Volume per atom, Young's modulus, density and elastic constant C13 of crystals that contain lead

We calculated the volume per atom, Young's modulus, density and elastic constant C13 of 14 crystals that contain lead with MACE-MPA-0, running the calculations in MACE 0.3.16. The table gathers the results.

```
crystal	structure	volume per atom (Å³)	Young's modulus (GPa)	density (g/cm³)	C13 (GPa)
Ca2TiPbO6	P4/mmm	13.5	174	5.31	81.74
CaZr2Pb2	P4/nmm	28.8	46	7.35	38.54
LaPbB12	P4/mmm	10.5	236	5.35	87.86
ZrTiPb2O6	P4/mmm	13.7	205	7.87	105.81
SnPb3O6	R-3	15.1	125	9.22	46.28
ScPbSe2I	I-4m2	35.7	35	4.99	24.04
LiScPb2O6	P-31m	13.1	155	7.14	67.21
GaPb2	I4/mmm	27.6	22	9.70	38.69
Pb4TeSeS2	R3m	29.9	56	7.62	34.60
ZnAu2Sn2Pb	R3m	25.2	26	9.94	44.01
MnCu2PbS4	I-42m	20.9	25	5.13	51.23
CaRu2PbO6	P4/mmm	12.5	124	7.23	144.03
Ti2SnPb3O9	P4mm	14.6	87	7.41	49.80
Si2Ge3Pb	I-4m2	24.6	56	5.40	41.42
```

The highest elastic constant C13 belongs to CaRu2PbO6 (144.03 GPa), the lowest to ScPbSe2I (24.04 GPa). As a rough rule, crystals with a larger volume per atom tend to have a lower elastic constant C13. Not every pair follows this rule. ZrTiPb2O6 has a larger volume per atom than LiScPb2O6 (13.7 Å³ against 13.1 Å³), yet its elastic constant C13 is higher: 105.81 GPa against 67.21 GPa. A mean elastic constant C13 of 82.48 GPa for the 6 crystals that contain oxygen stands against 45.05 GPa for all the others.